Calculated Fermi velocity and density of states near the Fermi level of crystals that contain zinc

We calculated the Fermi velocity and density of states near the Fermi level for 9 crystals that contain zinc with PBEsol in GPAW. The results are given in the table. The column for mean atomic mass did not come from the calculations. It was worked out from the formula.

| crystal | structure | mean Fermi velocity (×10⁵ m/s) | DOS within 0.2 eV of the Fermi level (states/eV per atom) | mean atomic mass (u) |
|---|---|---|---|---|
| ZnGa3 | Cu3Au type | 15.64 | 0.33 | 69 |
| ZnAl | R-3m | 14.24 | 0.31 | 46 |
| KZn2Ga | F-43m | 7.79 | 0.43 | 60 |
| ZnCrTe2 | R-3m | 4.38 | 0.45 | 93 |
| LaZnGaPt | R3m | 3.87 | 0.63 | 117 |
| TiZn2Pd | P4/mmm | 3.42 | 0.81 | 71 |
| Hf2ZnPd | Heusler | 3.07 | 1.24 | 132 |
| Sc2ZnGa | Heusler | 3.06 | 0.67 | 56 |
| Zn2NF | R3m | 2.61 | 0.16 | 41 |

As a rule, though not without exceptions, the crystals with the higher density of states near the Fermi level were also those with the higher mean atomic mass. Comparing TiZn2Pd with LaZnGaPt gave a counterexample. The density of states near the Fermi level of TiZn2Pd, 0.81 states/eV per atom, was higher than that of LaZnGaPt, 0.63 states/eV per atom, whereas its mean atomic mass, 71 u, was lower than the 117 u found for LaZnGaPt. The comparison of Sc2ZnGa and ZnGa3 gave a further exception. For Sc2ZnGa the density of states near the Fermi level came out higher, at 0.67 states/eV per atom against 0.33 states/eV per atom, and the mean atomic mass came out lower, at 56 u against 69 u.